Current results on effective electron mass and minimum direct gap for crystals of three elements

The table below lists the effective electron mass and minimum direct gap I have calculated so far for 11 crystals of three elements, using PBE in GPAW. The mean atomic mass in the table is not a calculated result. It follows directly from the formula of each crystal.

| crystal | mean atomic mass (u) | electron mass (mₑ) | minimum direct gap (eV) |
|---|---|---|---|
| Mg3Cd5Te8 (Amm2) | 103 | 0.106 | 1.158 |
| Ag2PbO2 (C2/c) | 91 | 0.571 | 1.639 |
| Al2InSb3 (I-4m2) | 89 | 0.043 | 0.609 |
| Mg4Te3Se (P3m1) | 70 | 0.203 | 1.981 |
| Ga3AlAs4 (Pm) | 67 | 0.036 | 0.442 |
| ZrHf3O8 (C222) | 63 | 0.620 | 4.068 |
| YBiO4 (I4_1/amd) | 60 | 0.245 | 0.868 |
| Ba2MgCl6 (P-3m1) | 57 | 0.506 | 4.271 |
| ZrHfO4 (P4/mmm) | 56 | 0.874 | 3.401 |
| Na3WN3 (Cc) | 42 | 0.811 | 1.786 |
| Si3Ge3N8 (Cc) | 30 | 0.378 | 3.189 |

Broadly, a crystal with a larger effective electron mass also has a larger minimum direct gap in these results. I note an exception in Na3WN3 compared with Ba2MgCl6: its effective electron mass is larger (0.811 mₑ versus 0.506 mₑ), while its minimum direct gap is smaller (1.786 eV versus 4.271 eV). I see a further case with Ag2PbO2 and Mg4Te3Se: Ag2PbO2 has the larger effective electron mass (0.571 mₑ, compared with 0.203 mₑ for Mg4Te3Se), but its minimum direct gap is smaller, at 1.639 eV against 1.981 eV. Among these results, Ga3AlAs4 has the smallest effective electron mass (0.036 mₑ) and ZrHfO4 the largest effective electron mass (0.874 mₑ). Averaged over the 4 crystals that contain oxygen, the effective electron mass is 0.578 mₑ. For the rest it is 0.298 mₑ.